### Calculated band gap, density and lattice parameter a for crystals of space group P4/nmm that contain oxygen

For 9 crystals of space group P4/nmm that contain oxygen, the band gap, density and lattice parameter a were calculated with r2SCAN+rVV10, using VASP. The results are given in the following table.

| crystal | band gap (eV) | density (g/cm³) | a (Å) |
|---|---|---|---|
| YClO | 5.5 | 4.7 | 3.884 |
| BiClO | 3.0 | 7.8 | 3.893 |
| BiIO | 1.9 | 7.9 | 3.992 |
| CdPbO2 | 1.5 | 8.7 | 4.113 |
| MgGeO2 | 1.0 | 3.6 | 3.838 |
| CdSnO2 | 1.0 | 6.9 | 4.010 |
| ZnO | 0.0 | 5.2 | 3.950 |
| CuO | 0.0 | 5.8 | 3.817 |
| CeRuPO | 0.0 | 7.5 | 3.997 |

The data show that a higher density is usually found alongside a larger lattice parameter a. Compared with CuO, YClO has a larger lattice parameter a, 3.884 Å against 3.817 Å. Its density, however, is lower: 4.7 g/cm³ against 5.8 g/cm³. Another exception is found for CdSnO2 and BiClO. Although CdSnO2 has the larger lattice parameter a (4.010 Å, against 3.893 Å for BiClO), its density of 6.9 g/cm³ is lower than that of BiClO, which is 7.8 g/cm³. Among these crystals the lattice parameter a is largest for CdPbO2 (4.113 Å) and smallest for CuO (3.817 Å). A nearly equal lattice parameter a (3.884 Å for YClO, 3.893 Å for BiClO) does not bring an equal density here: the values are 4.7 g/cm³ and 7.8 g/cm³.